Here we list volume per atom, formation energy and density for 16 crystals that contain silicon. The calculations used PBEsol and were run in VASP. Mean atomic mass comes from the chemical formula, not from the calculations.

| crystal | mean atomic mass (u) | volume per atom (Å³) | formation energy (eV/atom) | density (g/cm³) |
|---|---|---|---|---|
| Si2Ge3SnPbC (Pm) | 76.50 | 22.5 | 0.3059 | 5.66 |
| Si2BP (I-42d) | 24.49 | 15.1 | -0.1797 | 2.69 |
| SiSn (P1) | 73.40 | 23.7 | 0.1993 | 5.14 |
| Si2GeSnO8 (P321) | 31.29 | 18.2 | -2.1799 | 2.85 |
| GaSiN2 (P6_3/mmc) | 31.46 | 11.3 | -0.0192 | 4.64 |
| CoPt2W2Si4 (P3m1) | 103.23 | 15.6 | -0.0514 | 10.98 |
| Si2Ge3Sn3 (Fmm2) | 78.77 | 26.2 | 0.0783 | 5.00 |
| TaSi2BiO8 (I-4m2) | 47.84 | 11.5 | -2.4678 | 6.90 |
| Ni2Pt2SiGe (P3m1) | 101.38 | 13.7 | -0.4510 | 12.28 |
| SiO2 (Cmce) | 20.03 | 17.5 | -2.8772 | 1.91 |
| Mg2SiSnN4 (I-4) | 31.43 | 12.2 | -0.8577 | 4.28 |
| Si2Ge (P6_3/mmc) | 42.93 | 15.9 | 0.4269 | 4.49 |
| ZrTi3Si8 (C222) | 38.29 | 14.5 | -0.6434 | 4.40 |
| NaIrSi3 (I4mm) | 59.89 | 16.7 | -0.2849 | 5.97 |
| Ni4Si3Ge (Pmc2_1) | 48.96 | 12.1 | -0.5280 | 6.70 |
| Co2NiSi6 (Immm) | 38.34 | 12.6 | -0.5741 | 5.06 |

Crystals with a higher mean atomic mass mostly have a higher density as well. There are exceptions. Si2Ge3Sn3 is an exception. Its mean atomic mass is higher than that of TaSi2BiO8 (78.77 u against 47.84 u). Yet its density is lower: 5.00 g/cm³ against 6.90 g/cm³. The density of Si2Ge3Sn3 is lower than that of TaSi2BiO8, even with heavier atoms. This comes from the space they take up. The volume per atom is 26.2 Å³ for Si2Ge3Sn3 and 11.5 Å³ for TaSi2BiO8. Among these crystals, the density of Ni2Pt2SiGe is highest, at 12.28 g/cm³. The density of SiO2 is lowest, at 1.91 g/cm³.

These calculations do not show whether all of these crystals can be made. Some exist only on paper.